How crystals that contain aluminium compare: mean nearest-neighbour distance and band gap

This table covers 16 crystals that contain aluminium. Its columns show the mean nearest-neighbour distance and band gap. Each value is the result of a calculation with PBE+D3, done in CP2K 2026.2.

| crystal | structure | mean nearest-neighbour distance (Å) | band gap (eV) |
|---|---|---|---|
| Al2In4Sb3N3 | P3m1 | 2.33 | 0.00 |
| GaAlP2 | P4/mmm | 2.54 | 0.00 |
| AlGaBi2 | P-4m2 | 2.77 | 0.00 |
| AlInSbAs | R3m | 2.63 | 0.00 |
| Ba3Al2Si2 | Immm | 2.95 | 0.00 |
| GaAlSb2 | P4/mmm | 2.87 | 0.00 |
| Al2In4Sb3P3 | P3m1 | 2.59 | 0.00 |
| Al2In4Sb3As3 | P3m1 | 2.65 | 0.00 |
| Al2GaBAs4 | Cm | 2.31 | 0.15 |
| AlGa2InAs4 | P-4m2 | 2.50 | 0.26 |
| Al4Sb3As | Amm2 | 2.59 | 0.47 |
| AlBAs2 | P-4m2 | 2.23 | 0.68 |
| Al3SbAs2 | I-4m2 | 2.52 | 1.14 |
| AlIn3O6 | R3 | 2.01 | 1.51 |
| ZnAl2S4 | I-4 | 2.27 | 3.24 |
| AlB5N6 | P-62m | 1.49 | 3.38 |

At the top for mean nearest-neighbour distance stands Ba3Al2Si2, with 2.95 Å. At the bottom stands AlB5N6, with 1.49 Å. As a rule, the mean nearest-neighbour distance goes down as the band gap goes up. It is a tendency, not a law. Not every crystal fits. Al4Sb3As has a larger band gap than Al2In4Sb3N3, 0.47 eV against 0.00 eV. Yet its mean nearest-neighbour distance is larger, 2.59 Å against 2.33 Å. The series Al2In4Sb3N3 2.33 Å, Al2In4Sb3P3 2.59 Å, Al2In4Sb3As3 2.65 Å swaps one element for the next one down its group. The mean nearest-neighbour distance increases at each step.

Calculations like these cannot tell whether every one of these crystals can actually be made. Some exist only on paper.